Films that contain sulfur: electron affinity, surface energy and band gap

Table entries give the electron affinity, surface energy and band gap for 14 films that contain sulfur. These values come from r2SCAN calculations carried out in VASP 6.6.1.

| crystal | crystal structure | film | electron affinity (eV) | surface energy (J/m²) | band gap (eV) |
|---|---|---|---|---|---|
| TaAgS3(110) | Cmcm | 6.5 Å | 5.0 | 0.797 | 0.583 |
| HgPbS2(11-20) | R3m | 4.1 Å | 3.2 | 0.147 | 2.176 |
| LaCuSO(100) | P4/nmm | 3.9 Å | 2.7 | 0.835 | 1.580 |
| Zn2TeS(11-20) | R3m | 6.1 Å | 3.5 | 0.325 | 2.213 |
| Mg4Se3S(11-20) | P-6m2 | 11.1 Å | 2.8 | 0.492 | 2.837 |
| In4CdSb4S(11-20) | R3m | 6.8 Å | 4.3 | 0.424 | 0.681 |
| KAuS(100) | Cmcm | 15.7 Å | 2.1 | 0.232 | 2.392 |
| BaTeS2(100) | P-42_1m | 7.2 Å | 3.9 | 0.288 | 1.780 |
| TaTlS3(010) | Pnma | 6.9 Å | 4.0 | 0.211 | 2.299 |
| CdHgS2(11-20) | R3m | 6.2 Å | 4.3 | 0.378 | 1.615 |
| Cd3Se2S(100) | I-4m2 | 4.3 Å | 3.7 | 0.330 | 2.287 |
| MgCdSeS(11-20) | P3m1 | 4.2 Å | 3.4 | 0.413 | 3.249 |
| SrSO3(010) | P2_1/m | 10.5 Å | 1.5 | 0.653 | 4.536 |
| MgNb2S4(001) | Pnnm | 8.4 Å | 4.2 | 1.589 | 0.166 |

The band gap ranges from 0.166 eV for MgNb2S4(001) to 4.536 eV for SrSO3(010). In general, the band gap falls as the electron affinity rises, though not in every case. The tendency does not hold for TaTlS3(010) and LaCuSO(100). Of the two, TaTlS3(010) has the larger electron affinity, at 4.0 eV compared with 2.7 eV. Its band gap, however, is larger: 2.299 eV compared with 1.580 eV.